We calculated bulk modulus and band gap for 11 crystals of two elements. All values come from PBE+D4 calculations carried out in the unnamed code.

| crystal | bulk modulus (GPa) | band gap (eV) |
|---|---|---|
| Li2Te (antifluorite) | 28 | 2.5 |
| Li2O (antifluorite) | 82 | 5.0 |
| PtAl2 (fluorite) | 140 | 0.0 |
| Sb2Te3 (tetradymite) | 40 | 0.1 |
| CoSb3 (skutterudite) | 94 | 0.3 |
| Li2Se (antifluorite) | 36 | 3.0 |
| GeO2 (rutile) | 211 | 1.4 |
| Na2O (antifluorite) | 46 | 1.9 |
| NiSi2 (fluorite) | 160 | 0.0 |
| FeF2 (rutile) | 100 | 0.2 |
| VN (rock salt) | 329 | 0.0 |

- There is a general tendency for a larger band gap to go with a lower bulk modulus.
- The comparison of GeO2 with Sb2Te3 runs against the tendency: the band gap of GeO2 is larger (1.4 eV against 0.1 eV), whereas its bulk modulus is higher (211 GPa against 40 GPa).
- The mean band gap is 3.5 eV for the 3 crystals that contain lithium and 0.5 eV for all other entries.